### Table of surface energy and mean nearest-neighbour distance: films with (100) faces

For 8 films with (100) faces I calculated the surface energy and mean nearest-neighbour distance with PET-MAD-S 1.6, using UPET. The results are in the table.

```
crystal          crystal structure    film  surface energy (J/m²)  mean nearest-neighbour distance (Å)
Ta2WMo2(100)                  C2/m   6.5 Å                   3.10                                2.620
ScZnPd(100)                   Cmcm   8.5 Å                   1.60                                2.652
AlCu3(100)                    Pmmn   4.2 Å                   1.58                                2.564
Al6CuRu2(100)                 C2/m  12.5 Å                   1.57                                2.556
ZrTe(100)                     Pnma  11.1 Å                   1.29                                2.912
Al2InAs3(100)                I-4m2   6.1 Å                   0.78                                2.485
ScAlAsP(100)                Pmn2_1   6.1 Å                   0.75                                2.404
CdCu2GeSe4(100)              I-42m   5.7 Å                   0.65                                2.338
```

The surface energy ranges from 0.65 J/m² for CdCu2GeSe4(100) to 3.10 J/m² for Ta2WMo2(100). Sorting by surface energy roughly sorts by mean nearest-neighbour distance too, since higher surface energies tend to come with larger mean nearest-neighbour distances. An exception is Ta2WMo2(100): its surface energy is higher than that of ZrTe(100) (3.10 J/m² against 1.29 J/m²), yet its mean nearest-neighbour distance is smaller (2.620 Å against 2.912 Å).